**Crystals of space group P4/mmm: density of states near the Fermi level and Fermi velocity**

We use GPAW with LDA to calculate the density of states near the Fermi level and Fermi velocity of 13 crystals of space group P4/mmm. The table shows the results. The crystal structures come from an earlier relaxation with r2SCAN. The mean atomic mass does not come from the calculations. It follows directly from the chemical formula.

| crystal | mean atomic mass (u) | DOS within 0.2 eV of the Fermi level (states/eV per atom) | mean Fermi velocity (×10⁵ m/s) |
|---|---|---|---|
| TaCo2Rh | 100.4 | 0.884 | 3.04 |
| ReMo3 | 118.5 | 0.856 | 5.20 |
| ZrMoN2 | 53.8 | 0.659 | 5.04 |
| TiMoN2 | 43.0 | 0.603 | 5.38 |
| InNiAu2 | 141.9 | 0.554 | 5.34 |
| CaMg2Pb | 74.0 | 0.540 | 6.61 |
| SrMg2Pb | 85.9 | 0.516 | 6.29 |
| Ta3Ru | 161.0 | 0.478 | 5.04 |
| TaMoC2 | 75.2 | 0.460 | 6.81 |
| Al3Pt | 69.0 | 0.329 | 8.46 |
| CdSnSe2 | 97.3 | 0.207 | 7.18 |
| ZnAgH2 | 43.8 | 0.170 | 11.28 |
| LiZnH2 | 18.6 | 0.157 | 9.18 |

At 0.884 states/eV per atom, the density of states near the Fermi level of TaCo2Rh is the highest density of states near the Fermi level in the table. The lowest density of states near the Fermi level belongs to LiZnH2, with 0.157 states/eV per atom. As a rule, the table shows a lower density of states near the Fermi level for crystals whose Fermi velocity is higher.

TiMoN2 does not follow this trend. Its Fermi velocity is higher than that of Ta3Ru (5.38 ×10⁵ m/s against 5.04 ×10⁵ m/s), but its density of states near the Fermi level is higher (0.603 states/eV per atom against 0.478 states/eV per atom). Averaged over the 4 crystals that contain molybdenum, the density of states near the Fermi level is 0.644 states/eV per atom. For the remaining crystals, the mean is 0.426 states/eV per atom.